The table that follows gives calculated values of formation energy and maximum zone-centre phonon frequency without LO shift for 16 crystals that contain tin. All calculations were run in SevenNet with SevenNet-0.

| crystal | structure | formation energy (eV/atom) | max. phonon at Γ, no LO shift (cm⁻¹) |
|---|---|---|---|
| ZnCdSnO4 | Imma | −1.41 | 564.09 |
| Ru2Ge3SnO9 | P4/mmm | −0.73 | 837.64 |
| Mg6GaSn | P4/mmm | −0.10 | 218.72 |
| LiSnO3 | P4mm | −1.32 | 654.27 |
| Ge9Sn | R3m | 0.02 | 204.42 |
| K2Si2Sn2O7 | P-3m1 | −2.25 | 941.29 |
| PtSnSeS3 | Ima2 | −0.33 | 313.40 |
| Si3Ge4Sn | P-43m | 0.02 | 331.07 |
| In2Ag2Au3Sn2 | Imm2 | −0.14 | 136.24 |
| NiSnSb2 | R3m | 0.07 | 225.83 |
| Ba4CdHgSn2 | R-3m | −0.62 | 61.76 |
| K2Sn2O3 | R-3m | −1.49 | 624.15 |
| Si3SnO8 | C2 | −2.46 | 1143.46 |
| CuAuSn2 | P-3m1 | −0.12 | 168.44 |
| Ge5SnPb4 | I-4m2 | 0.23 | 180.55 |
| TiSnPb2S6 | Pmm2 | −0.63 | 481.09 |

No crystal in the table exceeds Ge5SnPb4 in formation energy (0.23 eV/atom), and none falls below Si3SnO8 (−2.46 eV/atom). Where the maximum zone-centre phonon frequency without LO shift is higher, the formation energy is usually lower. Counter to this trend, the maximum zone-centre phonon frequency without LO shift of NiSnSb2 (225.83 cm⁻¹) is higher than that of Ba4CdHgSn2 (61.76 cm⁻¹), and yet the formation energy of NiSnSb2 (0.07 eV/atom) is higher than that of Ba4CdHgSn2 (−0.62 eV/atom). A mean formation energy of −1.61 eV/atom holds for the 6 crystals that contain oxygen, and one of −0.16 eV/atom for all other entries.